The values in this table are calculated band gap, electron affinity and ionisation energy for 12 films that contain indium, obtained with LDA as implemented in Quantum ESPRESSO 7.5.

```
crystal	crystal structure	film	band gap (eV)	electron affinity (eV)	ionisation energy (eV)
Al2In3AsP4(11-20)	R3m	4.0 Å	1.8	3.95	5.7
InSb(110)	zinc blende	4.6 Å	1.0	3.97	5.0
ScInCu2O4(11-20)	P-3m1	4.8 Å	0.5	4.10	4.6
InAs(11-20)	wurtzite	8.5 Å	1.0	4.23	5.3
Al2In2As3P(010)	Cm	8.2 Å	1.2	4.27	5.4
Ga2In3As2P3(010)	Imm2	8.1 Å	0.9	4.29	5.2
Al2Ga2InP5(100)	Imm2	7.8 Å	1.0	4.48	5.5
InAlN2(11-20)	P3m1	6.6 Å	1.2	4.54	5.7
In2SbP(110)	–	9 Å, P at the surface	0.5	4.55	5.1
ScIn3Te4(100)	I-42m	12.4 Å	0.4	4.80	5.2
Ga2InAs3(100)	Imm2	6.1 Å	0.2	4.95	5.1
AlGaInAs3(11-20)	P3m1	6.1 Å	0.3	5.04	5.3
```

Crystals with a larger electron affinity mostly have a smaller band gap. The tendency does not hold for InAlN2(11-20) and ScInCu2O4(11-20). Although the electron affinity of InAlN2(11-20), 4.54 eV, is larger than that of ScInCu2O4(11-20), 4.10 eV, its band gap of 1.2 eV is larger than the 0.5 eV of ScInCu2O4(11-20). The 5 crystals that contain aluminium have a mean band gap of 1.1 eV, the others one of 0.6 eV.